For 6 crystals of space group P-6m2 that contain ruthenium, the Fermi velocity, elastic constant C13 and maximum zone-centre phonon frequency without LO shift were calculated with PBEsol using VASP 6.6.1, and the results are given below.

\begin{tabular}{lrrr}
\hline
crystal & mean Fermi velocity (×10⁵ m/s) & C13 (GPa) & max. phonon at Γ, no LO shift (cm⁻¹) \\
\hline
NiPtRu2 & 3.1 & 206.91 & 268 \\
NiIrRu2 & 4.0 & 194.44 & 264 \\
NiRu2Mo & 3.1 & 192.47 & 249 \\
RhRu3 & 5.5 & 183.57 & 273 \\
NiRu3 & 4.1 & 171.71 & 285 \\
CuRu3 & 5.2 & 158.51 & 287 \\
\hline
\end{tabular}

The highest elastic constant C13 in the table is found for NiPtRu2 (206.91 GPa), the lowest for CuRu3 (158.51 GPa). For most crystals in the table, a higher maximum zone-centre phonon frequency without LO shift is accompanied by a lower elastic constant C13. Against this tendency, the elastic constant C13 of NiPtRu2 (206.91 GPa) is higher than that of NiRu2Mo (192.47 GPa), even though the maximum zone-centre phonon frequency without LO shift of NiPtRu2 (268 cm⁻¹) is higher than that of NiRu2Mo (249 cm⁻¹).